Computed Young's modulus and transverse speed of sound of crystals of two elements

Using VASP and HSE06, we determined the Young's modulus and transverse speed of sound of 16 crystals of two elements. The table summarizes these results.

| crystal | structure | Young's modulus (GPa) | transverse speed of sound (km/s) |
|---|---|---|---|
| Y2O3 | P-3m1 | 134 | 3.0 |
| Bi2O3 | P-3m1 | 79 | 1.7 |
| ZnS | wurtzite | 88 | 2.9 |
| SrO | zinc blende | 45 | 2.0 |
| Au2Se | Pn-3m | 14 | 0.7 |
| MgS | zinc blende | 57 | 3.2 |
| Ag2Se | Pn-3m | 3 | 0.5 |
| SiSn | P6_3mc | 108 | 3.1 |
| GaN | wurtzite | 293 | 4.4 |
| SnO2 | I-42d | 22 | 1.5 |
| SiC | P6_3mc | 471 | 7.9 |
| CdSe | wurtzite | 44 | 1.7 |
| AlN | wurtzite | 329 | 6.3 |
| SiGe | P6_3mc | 154 | 4.1 |
| SrO | P6_3/mmc | 74 | 2.6 |
| SiO2 | I-42d | 69 | 3.9 |

Across the table, the transverse speed of sound and the Young's modulus mostly increased together. One deviation concerned MgS and Bi2O3. Although MgS had the higher transverse speed of sound, with 3.2 km/s against 1.7 km/s, its Young's modulus (57 GPa) was lower than that of Bi2O3 (79 GPa). SiO2 and Y2O3 formed a further exception: the transverse speed of sound of SiO2 was higher (3.9 km/s against 3.0 km/s), whereas its Young's modulus was lower (69 GPa against 134 GPa). Among these crystals, the transverse speed of sound was highest for SiC, with 7.9 km/s, and lowest for Ag2Se, with 0.5 km/s.